# Maximum gap near the Fermi level and maximum atomic spin moment in a set of point defects in crystals that contain oxygen

This table gathers calculated maximum gap near the Fermi level and maximum atomic spin moment for 10 point defects in crystals that contain oxygen. The calculations were done in VASP 6.6.1 with BEEF-vdW. The calculations start from structures that had already been relaxed with HSE06.

```
crystal,crystal structure,defect,max. gap near the Fermi level (eV),max. spin moment of an atom (μB)
Li2O,Pnma,"P-doped, cell of 48 atoms",3.9,0.32
Y2O3,Ia-3,"H-doped, cell of 40 atoms",3.4,0.14
HfO2,Pca2_1,6.25% H,3.2,0.19
Si2N2O,Cmc2_1,"middle pair of Nb dopants, cell of 40 atoms",2.6,0.73
Sr2Hf3O8,C2/m,"P-doped, cell of 26 atoms",2.0,0.34
SrZrO3,Pnma,4.17% P,1.6,0.33
AlWO4,C2/m,"Br-doped, cell of 36 atoms",0.8,0.28
CaGe2O5,Pbam,"P-doped, cell of 32 atoms",0.7,0.36
SnO2,P4_2/mnm,"Ru-doped, cell of 24 atoms",0.5,1.44
LiLa2FeO6,R-3,16.7% S,0.5,2.38
```

The maximum gap near the Fermi level and the maximum atomic spin moment mostly move in opposite directions here. Si2N2O (middle pair of Nb dopants) and Br-doped AlWO4 go against this. Although Si2N2O (middle pair of Nb dopants) has the larger maximum gap near the Fermi level of the two, 2.6 eV against 0.8 eV, its maximum atomic spin moment is larger, 0.73 μB against 0.28 μB. Likewise, P-doped Li2O has a larger maximum gap near the Fermi level than HfO2 with 6.25% H (3.9 eV and 3.2 eV, respectively), while its maximum atomic spin moment is larger (0.32 μB against 0.19 μB).